# Crystals of three elements: formation energy and mean nearest-neighbour distance

What follows are the calculated formation energy and mean nearest-neighbour distance of 11 crystals of three elements. The method was LDA, and the program was SIESTA.

```
crystal   structure  formation energy (eV/atom)  mean nearest-neighbour distance (Å)
ZrNbO4         P2_1                     −3.5156                                 2.05
ScInO3          R3c                     −3.0253                                 2.06
Zr4Se5S3       P3m1                     −1.4193                                 2.63
NbMo3N4        P2/m                     −1.2393                                 2.16
Sc2Ni3S2       R-3m                     −0.9698                                 2.29
ZnCd2S3          C2                     −0.7565                                 2.39
GaCuS2        I-42d                     −0.7517                                 2.26
PdIrSi2      Pmn2_1                     −0.7170                                 2.38
Hg6SeS5        P3m1                     −0.3132                                 2.53
SrHfSb6      P4/mmm                     −0.2585                                 3.18
Hf4ZnSn        C2/m                     −0.2458                                 2.88
```

In most cases, the crystals with the larger mean nearest-neighbour distance also show the higher formation energy. Zr4Se5S3 and GaCuS2 go against this tendency. Zr4Se5S3 has the larger mean nearest-neighbour distance, 2.63 Å against 2.26 Å. Yet its formation energy is lower, −1.4193 eV/atom against −0.7517 eV/atom. The formation energy is highest for Hf4ZnSn (−0.2458 eV/atom) and lowest for ZrNbO4 (−3.5156 eV/atom).